Computed elastic constant C11 and elastic constant C12, crystals of space group R3m

For each of 16 crystals of space group R3m, the file records the elastic constant C11 and elastic constant C12 as calculated with MACE-MPA-0 using MACE.

```
crystal,C11 (GPa),C12 (GPa)
Ta2Nb2C3,517,212.60
TaNb2MoC3,485,185.96
TaNb3B3C,529,163.45
CoNiPt2Si2,290,159.87
Zr4NiPt3Ge4,245,126.67
TaAlSiC,232,109.17
Zr2Fe2AsI,219,107.59
Cu5Se2S3,94,61.09
AlGa7As6N2,97,60.77
Si9Sn5,113,54.88
Si9C,150,54.63
GaInP2,118,46.79
AlBiSbAs,26,42.47
CdHg4TeS4,61,36.21
Al2In3Sb4P,80,33.04
NaAgIBr,20,25.88
```

As a rule, though not without exception, a higher elastic constant C12 is accompanied by a higher elastic constant C11 in this set. One counter-example is Cu5Se2S3, whose elastic constant C12 of 61.09 GPa is higher than the 54.63 GPa of Si9C. Even so, its elastic constant C11 is lower, at 94 GPa compared with 150 GPa.

Likewise, AlGa7As6N2 has a higher elastic constant C12 than GaInP2 (60.77 GPa versus 46.79 GPa), whilst its elastic constant C11 is lower (97 GPa versus 118 GPa). Of the crystals listed, NaAgIBr has the lowest elastic constant C12 (25.88 GPa) and Ta2Nb2C3 the highest (212.60 GPa). Of the crystals in the table, 3 contain niobium. Their mean elastic constant C12 is 187.34 GPa, whereas the others average 70.70 GPa.